**Films with (11-20) faces: ionisation energy and band gap**

Here we compare 14 films with (11-20) faces by their ionisation energy and band gap. Every value comes from an HSE06+D3(BJ) calculation in VASP. The structures come from an earlier relaxation with PBEsol.

```
crystal,crystal structure,film,ionisation energy (eV),band gap (eV)
Li2Ag2BrCl3(11-20),R3m,9.5 Å,7.17,3.760
CdZnS2(11-20),P3m1,3.9 Å,6.91,3.785
ZnSe(11-20),wurtzite,11.9 Å,6.38,3.052
LiInTe2(11-20),P3m1,4.5 Å,6.37,2.962
Cd2HgSeS2(11-20),P3m1,4.2 Å,6.27,2.635
Al2PN(11-20),R3m,6.9 Å,5.73,2.228
CdHgTeSe(11-20),R3m,6.7 Å,5.73,1.688
Ga3AlAs4(11-20),P3m1,10.0 Å,5.60,1.908
AlGa2InSb4(11-20),P3m1,6.6 Å,5.33,1.030
AlB2Sb2As(11-20),P3m1,7.6 Å,5.30,1.067
GaInSbP(11-20),R3m,6.4 Å,5.25,0.820
Al4C3(11-20),R-3m,8.3 Å,5.22,1.679
GaInSb2(11-20),R3m,6.7 Å,4.92,0.501
SrCaO2(11-20),P-6m2,5.1 Å,3.21,1.772
```

- Crystals with a larger band gap mostly have a higher ionisation energy as well.
- With a band gap of 1.772 eV, SrCaO2(11-20) outranks AlGa2InSb4(11-20) at 1.030 eV. Its ionisation energy, however, comes out lower: 3.21 eV for SrCaO2(11-20) against 5.33 eV for AlGa2InSb4(11-20).
- Li2Ag2BrCl3(11-20) has the highest ionisation energy in the table, 7.17 eV, while SrCaO2(11-20) has the lowest, 3.21 eV.